**Table of distance to the site's neighbours and change in volume per atom for a set of chlorine-doped crystals**

We ran PBE calculations in GPAW for 17 chlorine-doped crystals. The table gives the resulting distance to the site's neighbours and change in volume per atom for each of them.

| crystal | crystal structure | defect | mean distance to neighbours (Å) | change in volume (%) |
|---|---|---|---|---|
| ZnCd3Te4 | P-43m | Cl-doped, cell of 32 atoms | 2.89 | 0.36 |
| Na2Ga2Se3 | C2/m | Cl-doped, cell of 28 atoms | 2.62 | 1.38 |
| Cd2SeS | P-4m2 | Cl-doped, cell of 32 atoms | 2.85 | 1.37 |
| NaBr | rock salt | Cl-doped, cell of 32 atoms | 2.93 | -1.02 |
| Li2Se | antifluorite | Cl-doped, cell of 48 atoms | 2.75 | 0.17 |
| Co2B | I4/mcm | Cl-doped, cell of 24 atoms | 2.30 | 4.68 |
| GeSe2 | I-42d | Cl-doped, cell of 24 atoms | 2.45 | 2.43 |
| Cu3AsS4 | Pmn2_1 | Cl-doped, cell of 32 atoms | 2.54 | 1.41 |
| Cu3BiS3 | P2_12_12_1 | Cl-doped, cell of 28 atoms | 2.77 | 0.18 |
| Hf2Si2SeS | P4mm | Cl-doped, cell of 24 atoms | 2.75 | 1.50 |
| Cu2O | Pn-3m | Cl-doped, cell of 24 atoms | 2.23 | 7.45 |
| ZnBeS2 | P3m1 | Cl-doped, −3% biaxial strain in the (0001) plane, cell of 36 atoms | 2.40 | 0.81 |
| LiGaS2 | I-42d | Cl-doped, cell of 32 atoms | 2.52 | 1.54 |
| ZnS | P6_3mc | Cl-doped, cell of 48 atoms | 2.58 | 1.74 |
| CdO | rock salt | Cl-doped, cell of 32 atoms | 2.61 | 4.15 |
| Te | P3_121 | Cl-doped, cell of 27 atoms | 2.92 | -0.87 |
| SnPbSeS | Pmm2 | Cl-doped, cell of 32 atoms | 3.14 | 0.48 |

The distance to the site's neighbours spans from 2.23 Å for Cl-doped Cu2O up to 3.14 Å for Cl-doped SnPbSeS. Sorting the table by change in volume per atom shows that the distance to the site's neighbours mostly goes the other way, so a larger change in volume per atom tends to go with a smaller distance to the site's neighbours. Compare Cl-doped CdO with Cl-doped ZnBeS2: the change in volume per atom is larger for Cl-doped CdO (4.15 % against 0.81 %), while the distance to the site's neighbours is larger (2.61 Å against 2.40 Å). We also see an exception in Cl-doped SnPbSeS compared with Cl-doped Li2Se. At 0.48 %, Cl-doped SnPbSeS has a larger change in volume per atom than Cl-doped Li2Se (0.17 %), but a larger distance to the site's neighbours (3.14 Å against 2.75 Å).